**Calculated mean nearest-neighbour distance, formation energy and density for crystals that contain barium**

The table below lists the mean nearest-neighbour distance, formation energy and density of 10 crystals that contain barium, calculated with SevenNet-l3i5+D3(BJ) in SevenNet 0.13.0. Unlike the other columns, the mean atomic mass is taken from the formula rather than from the calculations.

\begin{tabular}{lrrrr}
\hline
crystal & mean atomic mass (u) & mean nearest-neighbour distance (Å) & formation energy (eV/atom) & density (g/cm³) \\
\hline
Ba2ZrTiO6 (Pmm2) & 51.0 & 2.1529 & -3.24 & 5.96 \\
Ba2Hf7O16 (R-3) & 71.2 & 2.1252 & -3.52 & 9.14 \\
Ba2HfTiO6 (Pmm2) & 59.7 & 2.1497 & -3.32 & 7.13 \\
Ba2SrTi3O9 (P4mm) & 43.3 & 2.0907 & -3.20 & 5.66 \\
BaZrSn2O7 (Imma) & 52.5 & 2.1222 & -2.35 & 6.38 \\
Ba2HfO4 (I4/mmm) & 73.9 & 2.2546 & -3.26 & 7.30 \\
BaH2 (Pnma) & 46.4 & 2.6313 & -0.56 & 4.27 \\
Ba2SrPbI2Cl2F4 (Pm) & 80.8 & 2.7960 & -2.89 & 5.33 \\
BaSr3Sn4O8 (P1) & 62.7 & 2.2208 & -2.11 & 5.82 \\
BaTiO3 (cubic perovskite) & 46.6 & 2.1701 & -3.18 & 6.01 \\
\hline
\end{tabular}

A higher formation energy mostly goes together with a lower density in this table. A counterexample is given by BaZrSn2O7 and Ba2SrTi3O9. Although BaZrSn2O7 has the higher formation energy (-2.35 eV/atom against -3.20 eV/atom), a higher density is obtained for it (6.38 g/cm³ against 5.66 g/cm³). This is also observed for BaSr3Sn4O8 and Ba2SrPbI2Cl2F4. Here, BaSr3Sn4O8 is found to have the higher formation energy of the two (-2.11 eV/atom, against -2.89 eV/atom for Ba2SrPbI2Cl2F4), but a density of 5.82 g/cm³, which is higher than the 5.33 g/cm³ of Ba2SrPbI2Cl2F4. In terms of formation energy, BaH2 comes out on top with -0.56 eV/atom, and Ba2Hf7O16 at the bottom with -3.52 eV/atom.